Table of minimum direct gap and electron affinity for films that contain aluminium

In this exercise we work with 14 films that contain aluminium, whose minimum direct gap and electron affinity were computed at the HSE06@PBE level in GPAW. Structural relaxation was not part of these runs: it had been done before with PBE.

```
crystal	crystal structure	film	minimum direct gap (eV)	electron affinity (eV)
Al2GaAs3(100)	Imm2	4.1 Å	2.665	3.4
Ga3AlN4(11-20)	P3m1	6.4 Å	3.157	3.6
Al3B2P5(100)	Imm2	3.6 Å	2.612	3.9
Al4As3F3(010)	Cm	5.9 Å	1.946	4.1
CsAlBr4(001)	Pnma	10.3 Å	5.509	2.3
Al4SbAs3(010)	Cm	4.1 Å	2.601	3.4
Al2GaInP4(010)	Cm	7.9 Å	2.395	3.9
AlGa2Sb3(11-20)	P3m1	4.4 Å	1.832	3.6
AlGaS3(001)	C2/m	20.6 Å	2.470	4.9
AlInAsP(11-20)	R3m	10.3 Å	1.730	4.0
GaAlN2(11-20)	R3m	9.5 Å	3.327	3.4
AlGaIn2P4(11-20)	P3m1	6.1 Å	1.863	4.2
YAlO3(11-20)	R-3c	5.3 Å	5.552	2.0
AlInAs2(11-20)	R3m	4.2 Å	2.498	3.4
```

Electron affinity and minimum direct gap tend to move in opposite directions here, a larger electron affinity mostly coming with a smaller minimum direct gap. Against the tendency, AlGaS3(001) combines a larger electron affinity than AlGa2Sb3(11-20) (4.9 eV against 3.6 eV) with a minimum direct gap that is larger (2.470 eV against 1.832 eV). Another exception appears with Ga3AlN4(11-20) and Al4SbAs3(010): Ga3AlN4(11-20) has the larger electron affinity (3.6 eV against 3.4 eV), yet its minimum direct gap is larger than that of Al4SbAs3(010) (3.157 eV against 2.601 eV). The electron affinity ranges from 2.0 eV for YAlO3(11-20) up to 4.9 eV for AlGaS3(001).